**Band gap, volume per atom, density and formation energy of crystals of space group Cm**

The table lists band gap, volume per atom, density and formation energy for 17 crystals of space group Cm, calculated with vdW-DF-C09 in SIESTA.

| crystal | band gap (eV) | volume per atom (Å³) | density (g/cm³) | formation energy (eV/atom) |
|---|---|---|---|---|
| Si2GeSn5 | 0.0 | 29.98 | 5.0 | 0.10 |
| GaInSbAs | 0.0 | 29.00 | 5.5 | -0.13 |
| GaSb3Te2Se4 | 0.0 | 27.29 | 6.1 | -0.26 |
| Hg2SeS | 0.0 | 27.60 | 7.7 | -0.29 |
| AlGa3As2P2 | 1.2 | 22.01 | 4.2 | -0.38 |
| MgZnCd2Te4 | 1.1 | 32.94 | 5.2 | -0.41 |
| GaSb3Te2S4 | 0.3 | 25.07 | 5.4 | -0.42 |
| Al3In3P2N4 | 0.0 | 15.81 | 4.8 | -0.55 |
| AlGaIn3N5 | 0.4 | 13.78 | 6.2 | -0.56 |
| Cd2SeS | 0.8 | 26.75 | 5.2 | -0.62 |
| Zn2SeS | 1.7 | 21.39 | 4.7 | -0.74 |
| Mg2Zn4Te3S3 | 0.8 | 24.87 | 4.4 | -0.76 |
| HfWN | 0.0 | 13.39 | 15.6 | -1.07 |
| YAl3PN3 | 1.2 | 14.14 | 3.6 | -1.39 |
| Zr2TeSe2S | 0.0 | 25.22 | 5.5 | -1.41 |
| Zn2CdO3 | 0.3 | 13.18 | 6.1 | -1.46 |
| AlInO3 | 1.7 | 11.13 | 5.7 | -2.35 |

In most pairs, the crystal with the higher formation energy also has the larger volume per atom. AlGaIn3N5 and Zr2TeSe2S go against this. The formation energy is -0.56 eV/atom for AlGaIn3N5 and -1.41 eV/atom for Zr2TeSe2S, while the volume per atom is 13.78 Å³ for AlGaIn3N5 and 25.22 Å³ for Zr2TeSe2S, so AlGaIn3N5 has the smaller volume per atom despite its higher formation energy. No crystal here exceeds the volume per atom of MgZnCd2Te4, which is 32.94 Å³, and none falls below that of AlInO3, which is 11.13 Å³.